Here we look at 15 point defects in crystals that contain aluminium. For each of them the table gives the change in volume per atom and distance to the site's neighbours, calculated with r2SCAN in VASP.

\begin{tabular}{lrrrr}
\hline
crystal & crystal structure & defect & change in volume (\%) & mean distance to neighbours (Å) \\
\hline
AlGa2InSb4 & Pmm2 & 12.5\% Ge & -2.8 & 2.561 \\
Sc3AlInN5 & Cm & Ti-doped, cell of 30 atoms & -1.2 & 2.171 \\
AlIn2SbAs2 & P3m1 & 25\% Cd & -0.9 & 2.679 \\
Al5Mo & P6\_322 & 12.5\% Mn & -0.9 & 2.734 \\
NbAlRu2 & Heusler & Ta-doped, cell of 32 atoms & 0.0 & 2.663 \\
AlInAs2 & P-3m1 & Zn-doped, cell of 36 atoms & 0.0 & 2.687 \\
AlGa2Sb2As & P3m1 & Si-doped, cell of 24 atoms & 0.1 & 2.562 \\
AlInP2 & P-4m2 & Ge-doped, cell of 32 atoms & 0.5 & 2.441 \\
Al2In4Sb5P & P3m1 & Te-doped, cell of 36 atoms & 0.8 & 2.868 \\
Al2O3 & R3m & Ga-doped, cell of 35 atoms & 1.2 & 1.882 \\
Al4C3 & R-3m & Mg-doped, cell of 28 atoms & 1.3 & 2.224 \\
Sc3Al & P6\_3/mmc & 8.33\% Y & 2.1 & 3.189 \\
Al5GaN6 & P3m1 & 16.7\% C & 2.5 & 1.990 \\
AlCu & P-1 & 20\% Ag & 5.8 & 2.682 \\
AlRu & CsCl type & 12.5\% Gd & 7.7 & 2.854 \\
\hline
\end{tabular}

Among the crystals in the table, AlRu with 12.5% Gd has the largest change in volume per atom (7.7 %), and AlGa2InSb4 with 12.5% Ge has the smallest change in volume per atom (-2.8 %). In this table the change in volume per atom and the distance to the site's neighbours show no clear relation to each other.